**Crystals of space group Imm2: Poisson's ratio, Young's modulus and density**

This entry collects Poisson's ratio, Young's modulus and density for 6 crystals of space group Imm2. None of the values is measured: I calculated all of them in LAMMPS 22 Jul 2025 with EAM.

```
crystal   Poisson's ratio  Young's modulus (GPa)  density (g/cm³)
Fe2Co2Ni            0.360                 126.18             8.49
FeCoNi              0.344                 144.77             8.57
CoNiCu2             0.294                 163.72             8.83
TiAg3               0.363                  90.05             8.87
CoNiCu              0.308                 186.54             8.91
Ni3Au               0.353                 122.88            12.35
```

I find the highest Young's modulus for CoNiCu and the lowest for TiAg3, at 186.54 GPa and 90.05 GPa respectively. A higher Young's modulus mostly goes with a lower Poisson's ratio in this table. Fe2Co2Ni has a higher Young's modulus than Ni3Au (126.18 GPa against 122.88 GPa), yet its Poisson's ratio is higher: 0.360 against 0.353.